Computed band gap, volume per atom and bulk modulus for crystals that contain phosphorus

Each row is one of 13 crystals that contain phosphorus, and the columns give its band gap, volume per atom and bulk modulus as calculated with LDA using CP2K.

```json
[
  {"crystal": "B2PN", "structure": "P-4m2", "band gap (eV)": 0.46, "volume per atom (Å³)": 8.429, "bulk modulus (GPa)": 237.3},
  {"crystal": "AlB3As2P2", "structure": "Fmm2", "band gap (eV)": 0.60, "volume per atom (Å³)": 14.249, "bulk modulus (GPa)": 129.4},
  {"crystal": "Al4AsP3", "structure": "Pm-3m", "band gap (eV)": 0.00, "volume per atom (Å³)": 16.181, "bulk modulus (GPa)": 104.0},
  {"crystal": "Al4As3P", "structure": "Pm-3m", "band gap (eV)": 0.00, "volume per atom (Å³)": 17.218, "bulk modulus (GPa)": 94.3},
  {"crystal": "GaP", "structure": "wurtzite", "band gap (eV)": 1.26, "volume per atom (Å³)": 19.704, "bulk modulus (GPa)": 89.7},
  {"crystal": "Al2GaP3", "structure": "P3m1", "band gap (eV)": 1.42, "volume per atom (Å³)": 19.910, "bulk modulus (GPa)": 89.2},
  {"crystal": "Ca3Ag3As2P", "structure": "P-62m", "band gap (eV)": 0.00, "volume per atom (Å³)": 19.530, "bulk modulus (GPa)": 80.1},
  {"crystal": "MgSiP2", "structure": "I-42d", "band gap (eV)": 1.29, "volume per atom (Å³)": 20.396, "bulk modulus (GPa)": 78.0},
  {"crystal": "AlGaIn4As2P4", "structure": "C222", "band gap (eV)": 0.61, "volume per atom (Å³)": 23.926, "bulk modulus (GPa)": 72.1},
  {"crystal": "Al2In2As3P", "structure": "Amm2", "band gap (eV)": 0.86, "volume per atom (Å³)": 24.131, "bulk modulus (GPa)": 69.8},
  {"crystal": "Ga4Sb3P", "structure": "P-43m", "band gap (eV)": 0.00, "volume per atom (Å³)": 25.594, "bulk modulus (GPa)": 61.7},
  {"crystal": "AgBiPI", "structure": "R3m", "band gap (eV)": 0.00, "volume per atom (Å³)": 25.381, "bulk modulus (GPa)": 57.5},
  {"crystal": "SbP3", "structure": "Pm", "band gap (eV)": 0.00, "volume per atom (Å³)": 19.812, "bulk modulus (GPa)": 55.7}
]
```

- Crystals with a larger volume per atom mostly have a lower bulk modulus.
- One pair that goes against it is AlGaIn4As2P4 (volume per atom 23.926 Å³, bulk modulus 72.1 GPa) and SbP3 (volume per atom 19.812 Å³, bulk modulus 55.7 GPa). AlGaIn4As2P4 has the larger volume per atom, yet its bulk modulus is higher.
- Among these crystals, SbP3 has the lowest bulk modulus (55.7 GPa) and B2PN the highest (237.3 GPa).